### Calculated values of mean nearest-neighbour distance, density and maximum atomic spin moment for crystals that contain iron

The following table collects the calculated mean nearest-neighbour distance, density and maximum atomic spin moment of 13 crystals that contain iron. The calculations were carried out in the unnamed plane-wave code at the PBEsol level. No calculation enters the mean atomic mass, which is given by the formula of each crystal.

<table>
<tr><th>crystal</th><th>structure</th><th>mean nearest-neighbour distance (Å)</th><th>density (g/cm³)</th><th>mean atomic mass (u)</th><th>max. spin moment of an atom (μB)</th></tr>
<tr><td>FePd4Pt3</td><td>I4/mmm</td><td>2.735</td><td>15.31</td><td>133.35</td><td>3.4</td></tr>
<tr><td>FeNiAu2</td><td>P4/mmm</td><td>2.675</td><td>14.92</td><td>127.12</td><td>3.0</td></tr>
<tr><td>FePdSn4</td><td>I422</td><td>2.787</td><td>9.13</td><td>106.18</td><td>1.5</td></tr>
<tr><td>FeRuBi2O6</td><td>R3</td><td>2.067</td><td>9.21</td><td>67.09</td><td>3.4</td></tr>
<tr><td>Fe5Pd</td><td>P-3m1</td><td>2.561</td><td>8.78</td><td>64.27</td><td>2.7</td></tr>
<tr><td>CrFeGe</td><td>P-62m</td><td>2.381</td><td>8.10</td><td>60.16</td><td>1.7</td></tr>
<tr><td>BaSrFeBiO6</td><td>F-43m</td><td>2.108</td><td>7.11</td><td>58.58</td><td>2.3</td></tr>
<tr><td>Fe2Ni2N</td><td>P4/mmm</td><td>2.003</td><td>7.95</td><td>48.62</td><td>2.1</td></tr>
<tr><td>FeCoSi</td><td>P-3m1</td><td>2.367</td><td>7.50</td><td>47.62</td><td>2.6</td></tr>
<tr><td>Fe4N</td><td>Pm-3m</td><td>1.997</td><td>7.85</td><td>47.48</td><td>3.0</td></tr>
<tr><td>SrLaFe2O6</td><td>R32</td><td>2.036</td><td>6.58</td><td>43.42</td><td>2.5</td></tr>
<tr><td>MnFeCo2B2</td><td>Fmm2</td><td>2.101</td><td>8.15</td><td>41.71</td><td>1.4</td></tr>
<tr><td>SrFeO3</td><td>cubic perovskite</td><td>2.049</td><td>5.87</td><td>38.29</td><td>2.7</td></tr>
</table>

A higher mean atomic mass goes, as a rule, with a larger mean nearest-neighbour distance. An exception is Fe2Ni2N compared with MnFeCo2B2. Although Fe2Ni2N has the higher mean atomic mass, 48.62 u against 41.71 u, its mean nearest-neighbour distance of 2.003 Å is smaller than the 2.101 Å of MnFeCo2B2. Of all crystals listed, FePdSn4 has the largest mean nearest-neighbour distance (2.787 Å) and Fe4N the smallest (1.997 Å).